For this table we calculated the mean nearest-neighbour distance, Young's modulus and Poisson's ratio of 12 crystals that contain selenium, using vdW-DF-cx as implemented in SIESTA 5.4.2.

| crystal | mean nearest-neighbour distance (Å) | Young's modulus (GPa) | Poisson's ratio |
|---|---|---|---|
| Ca2SeS (P4/mmm) | 2.895 | 94 | 0.219 |
| Pb2SeS (R-3m) | 3.014 | 77 | 0.264 |
| CsNbSe3 (cubic perovskite) | 2.785 | 96 | 0.265 |
| SnSe2 (R-3m) | 2.756 | 42 | 0.266 |
| Sn2PbSe2S (P3m1) | 2.980 | 79 | 0.266 |
| SnSe2 (CdI2 type) | 2.761 | 46 | 0.288 |
| PbSe (NiAs type) | 3.102 | 63 | 0.295 |
| Al3CuP2Se2 (P-4m2) | 2.400 | 87 | 0.309 |
| CdSn2Se2S (P3m1) | 2.877 | 70 | 0.311 |
| Cd2HgSeS2 (P3m1) | 2.578 | 36 | 0.391 |
| CdHgSeS (P3m1) | 2.560 | 35 | 0.408 |
| ScCuSe2 (R-3m) | 2.386 | 31 | 0.409 |

There is a general trend in the table for the Poisson's ratio to be lower where the Young's modulus is higher. The trend does not hold for Al3CuP2Se2 and SnSe2 (R-3m). Al3CuP2Se2 has a higher Young's modulus than SnSe2 (R-3m) (87 GPa and 42 GPa). Its Poisson's ratio of 0.309 is still higher than the 0.266 of SnSe2 (R-3m). Averaged over the 3 crystals that contain cadmium, the Young's modulus is 47 GPa. For the remaining crystals it is 68 GPa.